The maximum gap near the Fermi level, maximum shift of a host atom, defect formation energy and outward shift of the neighbours of 18 yttrium vacancies were calculated with PBEsol in VASP and are gathered in the table that follows.

| crystal | crystal structure | defect | max. gap near the Fermi level (eV) | max. shift of a host atom (Å) | defect formation energy (eV) | mean outward shift of neighbours (Å) |
|---|---|---|---|---|---|---|
| Y2GaN3 | P3m1 | Y vacancy (site 1 of 4), cell of 35 atoms | 0.525 | 1.0 | 9.919 | 0.43 |
| YAl2GaN4 | P-42m | Y vacancy, cell of 31 atoms | 1.228 | 0.1 | 8.010 | 0.00 |
| Y3Au3Sb4 | I-43d | Y vacancy, cell of 39 atoms | 0.457 | 0.1 | 4.383 | −0.02 |
| Y3Sc2InN6 | P2/m | Y vacancy (site 1 of 2), cell of 23 atoms | 0.819 | 0.1 | 9.201 | 0.11 |
| YSc2InN4 | R3m | Y vacancy, cell of 31 atoms | 0.994 | 0.2 | 8.390 | 0.13 |
| Y2TeO6 | R-3 | Y vacancy, cell of 35 atoms | 2.524 | 0.4 | 13.783 | 0.27 |
| YVO4 | I4_1/amd | Y vacancy, cell of 35 atoms | 2.823 | 0.2 | 15.934 | 0.09 |
| YScInN3 | P3m1 | Y vacancy, cell of 23 atoms | 1.479 | 0.2 | 8.638 | 0.14 |
| Y2Sc2InN5 | C2/m | Y vacancy, cell of 29 atoms | 1.327 | 0.2 | 8.900 | 0.15 |
| YHSe | P-6m2 | Y vacancy, cell of 23 atoms | 1.442 | 0.1 | 9.057 | 0.06 |
| LaYAl2O6 | R32 | Y vacancy, cell of 39 atoms | 4.556 | 0.2 | 12.137 | 0.24 |
| Y2O3 | Ia-3 | Y vacancy (site 1 of 2), cell of 39 atoms | 4.044 | 0.3 | 14.193 | 0.24 |
| YClO | P4/nmm | Y vacancy, cell of 23 atoms | 4.292 | 0.2 | 13.557 | 0.16 |
| YAlO3 | Imma | Y vacancy, cell of 39 atoms | 4.506 | 0.2 | 12.826 | 0.16 |
| YScO3 | C2/m | Y vacancy, cell of 29 atoms | 3.380 | 0.5 | 13.247 | 0.16 |
| YScAlN3 | P3m1 | Y vacancy, cell of 23 atoms | 0.686 | 0.1 | 7.939 | 0.11 |
| YSc3O6 | R3 | Y vacancy, cell of 39 atoms | 4.037 | 0.3 | 12.511 | 0.28 |
| YInO3 | R32 | Y vacancy, cell of 29 atoms | 2.281 | 0.3 | 13.501 | 0.18 |

As a rule, though with exceptions, a crystal whose maximum gap near the Fermi level is larger also has a higher defect formation energy. Among the crystals that break the pattern are the Y vacancy in LaYAl2O6 and the Y vacancy in Y2TeO6, where a larger maximum gap near the Fermi level for the Y vacancy in LaYAl2O6 (4.556 eV against 2.524 eV) goes with a lower defect formation energy (12.137 eV against 13.783 eV). The 9 crystals that contain oxygen have a mean maximum gap near the Fermi level of 3.605 eV, while the remaining ones average 0.995 eV.